## Lattice parameter a, maximum zone-centre phonon frequency without LO shift and band gap of crystals of space group P-3m1 that contain bismuth, calculated values

Listed in this table are 8 crystals of space group P-3m1 that contain bismuth, together with their lattice parameter a, maximum zone-centre phonon frequency without LO shift and band gap. All values were calculated with PBE using the unnamed code.

```
crystal      a (Å)  max. phonon at Γ, no LO shift (cm⁻¹)  band gap (eV)
La2Al3BiO9  5.3836                                   755            2.9
Pb3Bi2      5.3608                                    82            0.0
Sn3Bi2      5.2988                                   102            0.0
Mg3Bi2      4.7134                                   225            0.0
LaLu2BiO6   3.7822                                   567            1.3
LaGa2BiO6   3.7558                                   691            2.3
LaSc2BiO6   3.7104                                   646            1.5
LaAl2BiO6   3.6596                                   840            2.3
```

The maximum zone-centre phonon frequency without LO shift generally increases with the band gap. Where the band gap is larger, the maximum zone-centre phonon frequency without LO shift is for the most part higher too. The tendency does not hold for La2Al3BiO9 and LaAl2BiO6. With a band gap of 2.9 eV, La2Al3BiO9 lies above LaAl2BiO6 at 2.3 eV, yet the maximum zone-centre phonon frequency without LO shift of La2Al3BiO9 is lower, with 755 cm⁻¹ against 840 cm⁻¹. The 5 crystals that contain lanthanum have a mean band gap of 2.1 eV, while the remaining crystals have a mean of 0.0 eV.

The present calculations say nothing about whether each of these crystals can be made, and a number of them remain hypothetical.